Maximum atomic spin moment and density of states near the Fermi level of crystals of two elements

The table lists maximum atomic spin moment and density of states near the Fermi level for 8 crystals of two elements, calculated with PBEsol in GPAW 26.7.0.

```
crystal  structure  max. spin moment of an atom (μB)  DOS within 0.2 eV of the Fermi level (states/eV per atom)
FeCu          R-3m                               2.3                                                      0.883
MnGa         P2_13                               2.0                                                      0.878
ZnCo        P6/mmm                               1.3                                                      0.738
Co3Pd        P-6m2                               1.8                                                      0.983
MnO2      P4_2/mnm                               2.4                                                      0.233
MnCu3         Cmmm                               3.2                                                      0.469
ScCo5       P6/mmm                               1.5                                                      1.473
MnPt5         Cmmm                               3.6                                                      1.079
```

The density of states near the Fermi level is highest for ScCo5 (1.473 states/eV per atom) and lowest for MnO2 (0.233 states/eV per atom). No pattern connecting density of states near the Fermi level and maximum atomic spin moment emerges from this table.